# Crystals that contain cobalt, calculated degree of spin polarisation near the Fermi level, density of states near the Fermi level and Fermi velocity

For 9 crystals that contain cobalt, we calculated the degree of spin polarisation near the Fermi level, density of states near the Fermi level and Fermi velocity with PW91, using SIESTA. The results are collected in the table below. The crystal structures were relaxed beforehand with PBEsol, a different method from the one used for these values.

| crystal | degree of spin polarisation (%) | DOS within 0.2 eV of the Fermi level (states/eV per atom) | mean Fermi velocity (×10⁵ m/s) |
|---|---|---|---|
| MnCo2Si (Heusler) | 100 | 0.3 | 5.310 |
| MnCo2Ge (Heusler) | 96 | 0.3 | 5.195 |
| CoAg3 (Pmm2) | 73 | 1.0 | 2.644 |
| Co3Ag (Pmmm) | 72 | 1.1 | 2.787 |
| Fe2CoRh (P4/mmm) | 67 | 0.8 | 3.014 |
| HfCo2Cu (P3m1) | 45 | 0.9 | 2.826 |
| Co2CuW (P3m1) | 43 | 1.1 | 2.724 |
| MnFeCoNi (Pmmm) | 37 | 1.3 | 2.577 |
| CoIr2 (CdI2 type) | 17 | 1.1 | 4.632 |

As a rule, the density of states near the Fermi level tends to be lower where the degree of spin polarisation near the Fermi level is higher. Compare CoAg3 and Fe2CoRh: CoAg3 has a higher degree of spin polarisation near the Fermi level, 73 % against 67 %, and still its density of states near the Fermi level of 1.0 states/eV per atom is higher than the 0.8 states/eV per atom of Fe2CoRh.